# Volume per atom and density of crystals that contain phosphorus

What follows is a table of volume per atom and density for 9 crystals that contain phosphorus, computed with revPBE+D3 in GPAW 26.7.0. Unlike the other columns, the mean atomic mass follows from the formula alone.

| crystal | mean atomic mass (u) | volume per atom (Å³) | density (g/cm³) |
|---|---|---|---|
| AlP (zinc blende) | 29 | 20.531 | 2.34 |
| Al3BP4 (P-43m) | 27 | 18.112 | 2.47 |
| AlBP2 (P-4m2) | 25 | 15.848 | 2.61 |
| AlB3P4 (P-43m) | 23 | 13.844 | 2.75 |
| BP (zinc blende) | 21 | 11.640 | 2.98 |
| GaAlP2 (Pmc2_1) | 40 | 20.747 | 3.17 |
| AlInAsP (R3m) | 62 | 24.273 | 4.24 |
| InBAsP (R3m) | 58 | 19.199 | 5.01 |
| GaInSbP (R3m) | 84 | 27.478 | 5.10 |

GaInSbP has the highest density here (5.10 g/cm³), and AlP the lowest (2.34 g/cm³). There is a tendency for density and mean atomic mass to rise together: where the density is higher, the mean atomic mass is usually higher too.

Not every crystal follows the trend. For BP the density is 2.98 g/cm³, higher than the 2.34 g/cm³ of AlP, and still its mean atomic mass (21 u) is lower than that of AlP (29 u). More room per atom is the whole story here. AlP has 20.531 Å³ per atom and BP only 11.640 Å³, so even with heavier atoms AlP ends up less dense. One more exception concerns AlB3P4 and Al3BP4. The density is 2.75 g/cm³ for AlB3P4 and 2.47 g/cm³ for Al3BP4, so the density of AlB3P4 is higher. Even so, AlB3P4 ends up with a mean atomic mass of 23 u, which is lower than the 27 u of Al3BP4. The reason Al3BP4 is less dense than AlB3P4 despite its heavier atoms is the volume per atom, 18.112 Å³ for Al3BP4 against 13.844 Å³ for AlB3P4. Since density is mass divided by that volume, the larger volume wins. For the 3 entries that contain indium, the mean density comes to 4.78 g/cm³. The remaining crystals average 2.72 g/cm³. With density values of 5.01 g/cm³ and 5.10 g/cm³, InBAsP and GaInSbP are nearly matched, whereas their mean atomic mass comes out at 58 u and 84 u.